Calculations with PBE in CP2K provide the maximum gap near the Fermi level and change in volume per atom of the 10 point defects in crystals that contain strontium gathered in the table below.

\begin{tabular}{lrrrr}
\hline
crystal & crystal structure & defect & max. gap near the Fermi level (eV) & change in volume (\%) \\
\hline
Sr3SbN & Pm-3m & Si-doped, cell of 35 atoms & 0.21 & -0.821 \\
SrCaH4 & P4/mmm & 12.5\% O & 1.47 & 0.688 \\
Sr2CaO3 & P-3m1 & 16.7\% N, −2.4\% biaxial strain in the (0001) plane & 1.52 & 1.802 \\
Sr2PH & P3m1 & Ba-doped, cell of 36 atoms & 1.74 & 0.703 \\
BaSrTi2O6 & R3m & 16.7\% F & 1.94 & 0.706 \\
SrTiO3 & cubic perovskite & Y-doped, cell of 40 atoms & 1.96 & -0.639 \\
SrCaTi2O6 & I-42m & 16.7\% Cl & 2.21 & 18.620 \\
Sr2ZrTiO6 & I4/m & Cl-doped, cell of 40 atoms & 2.58 & 3.169 \\
SrS & rock salt & Na-doped, cell of 32 atoms & 3.05 & -0.469 \\
BaSrF4 & R-3m & Ca-doped, cell of 24 atoms & 6.27 & -1.936 \\
\hline
\end{tabular}

No clear connection between the change in volume per atom and the maximum gap near the Fermi level can be made out in this table. Of the crystals listed, Ca-doped BaSrF4 has the largest maximum gap near the Fermi level, 6.27 eV, and Si-doped Sr3SbN the smallest, at 0.21 eV.